## Point defects in crystals that contain indium: maximum gap near the Fermi level and distance to the site's neighbours

Below are the maximum gap near the Fermi level and distance to the site's neighbours of 18 point defects in crystals that contain indium. All values were calculated with PBE using VASP.

```
crystal       crystal structure                                                               defect  max. gap near the Fermi level (eV)  mean distance to neighbours (Å)
Sc2AlInO6                    R3                                           Sn-doped, cell of 40 atoms                                 2.5                             2.29
ScGaIn2O6                    R3                                           Hf-doped, cell of 40 atoms                                 2.0                             2.12
Al3InN4                   Pm-3m                                            Y-doped, cell of 32 atoms                                 1.8                             2.19
InTe                          –                                                       5.56% I, sheet                                 1.2                             3.08
YAlInN3                    P3m1                                            C-doped, cell of 24 atoms                                 0.9                             2.32
Sc3InN4                    Fmmm                                            S-doped, cell of 32 atoms                                 0.8                             2.48
In2O3                      Ia-3                                           Cd-doped, cell of 40 atoms                                 0.7                             2.30
YScIn2N4                     Cm                                                             12.5% Pb                                 0.7                             2.49
Sc4InN5                    R-3m                                                              6.67% O                                 0.6                             2.31
Al3InAs4                  P-43m                                           Pb-doped, cell of 32 atoms                                 0.5                             2.81
ZnIn2Te4                    I-4  Sn-doped, −1.6% biaxial strain in the (001) plane, cell of 35 atoms                                 0.5                             2.92
InCu7O4                    C2/m                                           Zn-doped, cell of 24 atoms                                 0.5                             1.98
InP                       I-4m2   C-doped, −1.5% biaxial strain in the (001) plane, cell of 32 atoms                                 0.5                             2.23
K2NaInP2                   C2/c                                           Pb-doped, cell of 24 atoms                                 0.4                             2.80
AlInP2                     P3m1                                           Sn-doped, cell of 32 atoms                                 0.4                             2.62
Ga2InN3                      R3                                                              8.33% O                                 0.3                             2.16
Al2In2SbAs2P               Pmm2                                                             12.5% Se                                 0.3                             2.70
GaInN2                    P-4m2    Si-doped, −2% biaxial strain in the (001) plane, cell of 32 atoms                                 0.3                             1.80
```

Across the table, knowing the distance to the site's neighbours of a crystal says little about its maximum gap near the Fermi level. With almost equal distance to the site's neighbours (2.29 Å for Sn-doped Sc2AlInO6, 2.32 Å for C-doped YAlInN3), the two still differ clearly in maximum gap near the Fermi level: 2.5 eV and 0.9 eV. The 3 crystals that contain gallium have a mean distance to the site's neighbours of 2.03 Å, the others one of 2.50 Å.